The table below lists the net spin moment per atom and formation energy of 11 crystals that contain platinum, calculated with PBE in GPAW. Unlike the other columns, the mean atomic mass is taken from the formula rather than from any calculation.

```
crystal              net moment per atom (μB)  mean atomic mass (u)  formation energy (eV/atom)
Fe2NiCuPt4 (Pmma)                        1.10                   127                     −0.1844
MnFeCo3Pt3 (P4mm)                        1.51                   109                     −0.1257
LaNi4Pt (Cmmm)                           0.22                    95                     −0.4422
Fe4NiPtIr2 (C2/m)                        1.45                   108                     −0.0747
Fe9Pt2Ge (Cmmm)                          1.91                    80                     −0.0732
Ce2CdPt2Pb (Cm)                          0.21                   165                     −0.6966
Fe3Ni4Pd2Pt3 (Pmm2)                      1.15                   100                     −0.1180
Zn2NiPt3 (C2/m)                          0.12                   129                     −0.3952
Fe3NiAg2Pt6 (C2/m)                       1.06                   134                     −0.0639
MnCo2Pt (P4mm)                           1.69                    92                     −0.0207
Al5CoPt3Ru (Amm2)                        0.05                    88                     −0.8231
```

Al5CoPt3Ru shows the smallest net spin moment per atom (0.05 μB), and Fe9Pt2Ge the largest (1.91 μB). The net spin moment per atom and the formation energy broadly rise together. Crystals with a larger net spin moment per atom mostly also have a higher formation energy.

Compare MnFeCo3Pt3 with Fe3NiAg2Pt6. The net spin moment per atom is 1.51 μB for MnFeCo3Pt3 and 1.06 μB for Fe3NiAg2Pt6, so it is larger for MnFeCo3Pt3, yet the formation energy of MnFeCo3Pt3, −0.1257 eV/atom, is lower than the −0.0639 eV/atom of Fe3NiAg2Pt6. Averaged over the 6 crystals that contain iron, the net spin moment per atom is 1.36 μB. For the rest of the table the mean is 0.46 μB.